The table lists 15 crystals that contain gallium together with their minimum direct gaps, as calculated with LDA in FLEUR MaX-R8.1. For the geometry, we relied on structures relaxed earlier with rev-vdW-DF2. The mean atomic mass is given by the formula of each crystal and is not an output of the calculations.

| crystal | structure | mean atomic mass (u) | minimum direct gap (eV) |
|---|---|---|---|
| GaS | P6_3/mmc | 51 | 1.373 |
| AlGaO3 | R3m | 29 | 1.879 |
| GaInSe2 | P-6m2 | 86 | 0.255 |
| GaN | P6_3/mmc | 42 | 1.665 |
| GaSBr | Pmmn | 61 | 1.312 |
| GaInS2 | Cm | 62 | 1.576 |
| GaSe | P6_3/mmc | 74 | 0.593 |
| GaGe2BiS5 | P3m1 | 65 | 0.510 |
| Ga2SeS | P-6m2 | 63 | 0.833 |
| GaInSe2 | Cm | 86 | 0.975 |
| GaN | P-6m2 | 42 | 1.621 |
| GaP | P-6m2 | 50 | 0.690 |
| GaN | zinc blende | 42 | 1.653 |
| Ga2Ge2O5 | P-3m1 | 41 | 0.909 |
| GaTe | P-6m2 | 99 | 0.260 |

Where the mean atomic mass is higher, the minimum direct gap is usually smaller. GaInS2 and Ga2Ge2O5 go against this. The mean atomic mass of GaInS2 is higher (62 u versus 41 u), but its minimum direct gap, 1.576 eV, is larger than the 0.909 eV of Ga2Ge2O5.

Likewise, GaInSe2 (Cm) has a higher mean atomic mass than GaP (86 u and 50 u), while its minimum direct gap is larger, with 0.975 eV for GaInSe2 (Cm) and 0.690 eV for GaP. The mean atomic mass barely separates GaInS2 from Ga2SeS, at 62 u and 63 u, while the minimum direct gap does, at 1.576 eV and 0.833 eV. Of the crystals in the table, AlGaO3 has the largest minimum direct gap, at 1.879 eV, and GaInSe2 (P-6m2) the smallest, at 0.255 eV.